We calculated the volume per atom and density of 16 crystals that contain aluminium with PBE, using VASP, and collected the results in the table below. The mean atomic mass is not a calculated result. It follows from the formula.

| crystal | mean atomic mass (u) | volume per atom (Å³) | density (g/cm³) |
|---|---|---|---|
| Al2InSb3 (P3m1) | 89 | 32.2 | 4.59 |
| AlIn2As3 (Imm2) | 80 | 27.4 | 4.86 |
| Al6Ir (Im-3m) | 51 | 25.7 | 3.26 |
| SrAl3 (P6/mmm) | 42 | 24.2 | 2.89 |
| Sc4Al (R-3m) | 41 | 22.4 | 3.07 |
| AlGa3Ru (P4mm) | 67 | 22.1 | 5.07 |
| AlB2Sb3 (P6/mmm) | 69 | 20.4 | 5.62 |
| Al3N (ReO3 type) | 24 | 16.1 | 2.45 |
| HfAlO (P4/nmm) | 74 | 14.2 | 8.64 |
| AlRu4 (P-3m1) | 86 | 13.9 | 10.33 |
| Al5Ni2Pd3 (P4/mmm) | 57 | 13.6 | 6.99 |
| ZrAl2N3 (I-4m2) | 31 | 12.3 | 4.23 |
| Al3C4 (P4/mmm) | 18 | 11.7 | 2.62 |
| ScAl3N4 (Pmn2_1) | 23 | 11.5 | 3.28 |
| Al3O4 (R-3m) | 21 | 11.0 | 3.13 |
| Al2InN3 (P1) | 35 | 9.9 | 5.87 |

There is a clear tendency here. Where the density is higher, the mean atomic mass is usually higher too. Al5Ni2Pd3 and Al2InSb3 are an exception. Al5Ni2Pd3 has a higher density than Al2InSb3 (6.99 g/cm³ and 4.59 g/cm³), but a lower mean atomic mass (57 u and 89 u). The volume per atom explains it. For Al2InSb3 it is 32.2 Å³, for Al5Ni2Pd3 only 13.6 Å³, so Al2InSb3 ends up less dense despite its heavier atoms. By density, AlRu4 comes out on top with 10.33 g/cm³ and Al3N at the bottom with 2.45 g/cm³.